### Silicon vacancies compared by defect formation energy, maximum shift of a host atom and outward shift of the neighbours

Take 10 silicon vacancies. Their defect formation energy, maximum shift of a host atom and outward shift of the neighbours, as listed below, were obtained from PET-MAD-S 1.6 calculations in UPET.

| crystal | crystal structure | defect | defect formation energy (eV) | max. shift of a host atom (Å) | mean outward shift of neighbours (Å) |
|---|---|---|---|---|---|
| Si4PbC5 | R3m | Si vacancy (site 2 of 4), cell of 29 atoms | 0.63 | 2.20 | −0.767 |
| WSi2 | I4/mmm | Si vacancy, −0.5% biaxial strain in the (001) plane, cell of 26 atoms | 1.28 | 0.14 | −0.029 |
| WMoSi2Ge2 | P4mm | Si vacancy (next to 5 Ge, 4 Mo and 1 W), cell of 23 atoms | 1.60 | 0.21 | −0.031 |
| Si7GeSn2 | Imm2 | Si vacancy (site 3 of 7), cell of 29 atoms | 1.66 | 0.44 | −0.355 |
| TaWMoSi6 | Fmm2 | Si vacancy (next to 3 Mo, 5 Si, 1 Ta and 1 W), cell of 26 atoms | 2.14 | 0.15 | −0.023 |
| Mo2SiGe3 | Pmc2_1 | Si vacancy, cell of 23 atoms | 2.24 | 0.25 | −0.051 |
| ZrTi3Si4 | Pm | Si vacancy (site 2 of 4), cell of 31 atoms | 2.27 | 0.15 | −0.021 |
| SiGe2 | P3m1 | Si vacancy (site 4 of 4), cell of 35 atoms | 2.71 | 1.92 | −0.535 |
| Si9Ge | R3m | Si vacancy (site 3 of 9), cell of 29 atoms | 3.25 | 0.48 | −0.281 |
| Si3GeSn2C4 | P3m1 | Si vacancy (next to 4 C), cell of 39 atoms | 5.50 | 0.36 | 0.285 |

Now compare the outward shift of the neighbours with the maximum shift of a host atom. Crystals whose outward shift of the neighbours is larger mostly have a smaller maximum shift of a host atom. This is a tendency, not a strict rule. Not every pair follows this. For the Si vacancy in Si3GeSn2C4, the outward shift of the neighbours is 0.285 Å, above the −0.029 Å of the Si vacancy in WSi2. But the maximum shift of a host atom of the Si vacancy in Si3GeSn2C4 is 0.36 Å, which is larger than the 0.14 Å of the Si vacancy in WSi2. In the table, the Si vacancy in Si4PbC5 has the largest maximum shift of a host atom. That value is 2.20 Å. At the other end sits the Si vacancy in WSi2, with 0.14 Å. The defects carry no charge. Their energies are given for exchange of atoms with the pure elements.